Log entry: mean nearest-neighbour distance and ionisation energy of films that contain bismuth

For 16 films that contain bismuth I ran PBE calculations in Quantum ESPRESSO to get the mean nearest-neighbour distance and ionisation energy. The values are in the table.

| crystal | crystal structure | film | mean nearest-neighbour distance (Å) | ionisation energy (eV) |
|---|---|---|---|---|
| Li2NbBiO6(11-20) | R-3 | 5.3 Å | 1.95 | 6.7 |
| LiBiO3(11-20) | R-3c | 5.5 Å | 2.00 | 7.0 |
| GaBiO3(001) | C2/m | 13.8 Å | 2.05 | 5.1 |
| BiF3(001) | Pnma | 7.6 Å | 2.27 | 7.7 |
| Bi2SeO2(101) | I4/mmm | 11.2 Å | 2.36 | 4.6 |
| SrBiBrO2(100) | Cmcm | 8.8 Å | 2.44 | 5.7 |
| CuBiSCl2(100) | Cmcm | 4.0 Å | 2.47 | 6.0 |
| Ga2BiP(11-20) | R3m | 6.3 Å | 2.49 | 4.6 |
| Li3Bi(0001) | – | 8 Å, Li at the surface | 2.73 | 3.1 |
| Bi2Sb2Te3Se3(010) | Cm | 6.3 Å | 2.74 | 4.9 |
| In6BiSb3As2(11-20) | – | 7 Å, As at the surface | 2.80 | 4.7 |
| In2BiSb(110) | – | 9 Å, Bi at the surface | 2.87 | 4.2 |
| BiSb(010) | P2_1/m | 11.2 Å | 2.91 | 4.5 |
| Na3Li3Bi2(11-20) | P-6m2 | 7.8 Å | 2.93 | 3.7 |
| BaLaBi(010) | Imm2 | 5.2 Å | 3.41 | 2.4 |
| Cs5Sr2BiSb2(100) | I4mm | 12.0 Å | 3.65 | 2.1 |

The mean nearest-neighbour distance and the ionisation energy tend to move in opposite directions in this table, although a few rows break the pattern. I note BiSb(010) as an exception. Against Li3Bi(0001), it has the larger mean nearest-neighbour distance (2.91 Å against 2.73 Å), while its ionisation energy is higher (4.5 eV against 3.1 eV).

Taking only the 5 crystals that contain oxygen, I get a mean ionisation energy of 5.8 eV. The others give 4.4 eV. BiF3(001) has the highest ionisation energy in the table (7.7 eV), and Cs5Sr2BiSb2(100) has the lowest ionisation energy (2.1 eV).